The numbers below are calculated, not measured: longitudinal speed of sound, band gap and mean nearest-neighbour distance for 7 crystals of space group P-43m that contain carbon, obtained with PBE in CP2K.

| crystal | longitudinal speed of sound (km/s) | band gap (eV) | mean nearest-neighbour distance (Å) |
|---|---|---|---|
| GeC7 | 12.766 | 2.74 | 1.6567 |
| SiSn3C4 | 6.744 | 1.84 | 2.0415 |
| SnC7 | 10.335 | 1.63 | 1.7167 |
| Si4Ge3C | 6.857 | 0.00 | 2.1681 |
| Ge5C3 | 6.612 | 0.00 | 2.1129 |
| Si4GeC3 | 9.246 | 0.00 | 2.0057 |
| Ge7C | 5.103 | 0.00 | 2.2693 |

The highest longitudinal speed of sound in the table belongs to GeC7 (12.766 km/s). The lowest belongs to Ge7C (5.103 km/s). There is a general tendency for the longitudinal speed of sound to be lower when the mean nearest-neighbour distance is larger, but it is a tendency, not a strict rule. For Si4Ge3C and SiSn3C4, the mean nearest-neighbour distance is 2.1681 Å and 2.0415 Å, and the longitudinal speed of sound is 6.857 km/s and 6.744 km/s. Here the crystal with the larger mean nearest-neighbour distance has the higher longitudinal speed of sound, against the tendency.

Keep in mind that PBE tends to give band gaps below the measured values.